### Point defects in crystals that contain lanthanum: density of states near the Fermi level, distance to the site's neighbours and change in volume per atom

The data set covers 6 point defects in crystals that contain lanthanum. For each of them the table gives the density of states near the Fermi level, distance to the site's neighbours and change in volume per atom, calculated with PBE in SIESTA.

```
crystal,crystal structure,defect,DOS within 0.4 eV of the Fermi level (states/eV per atom),mean distance to neighbours (Å),change in volume (%)
LaZn2AlAs,P4/nmm,25% Cd,0.3,2.6913,4.04
LaAuSn,P6_3mc,"16.7% Li, +1.2% biaxial strain in the (0001) plane",0.2,3.0665,-0.04
LaCu2Sn2,P4/nmm,12.5% Sb,0.3,2.6393,-0.16
La,hcp,"6.25% Y, +0.8% biaxial strain in the (0001) plane",1.8,3.7127,-0.24
LaY2,P-6m2,25% Ca,1.7,3.7111,2.93
La2AuPt,Amm2,8.33% Sr,0.8,3.2294,0.43
```

The density of states near the Fermi level is highest for La with 6.25% Y, at 1.8 states/eV per atom, and lowest for LaAuSn with 16.7% Li, at 0.2 states/eV per atom. I see a tendency for crystals with a larger distance to the site's neighbours to have a higher density of states near the Fermi level too, with some exceptions. This does not hold for LaAuSn with 16.7% Li and LaCu2Sn2 with 12.5% Sb: LaAuSn with 16.7% Li has the larger distance to the site's neighbours of the two, 3.0665 Å against 2.6393 Å, and still the lower density of states near the Fermi level, 0.2 states/eV per atom against 0.3 states/eV per atom.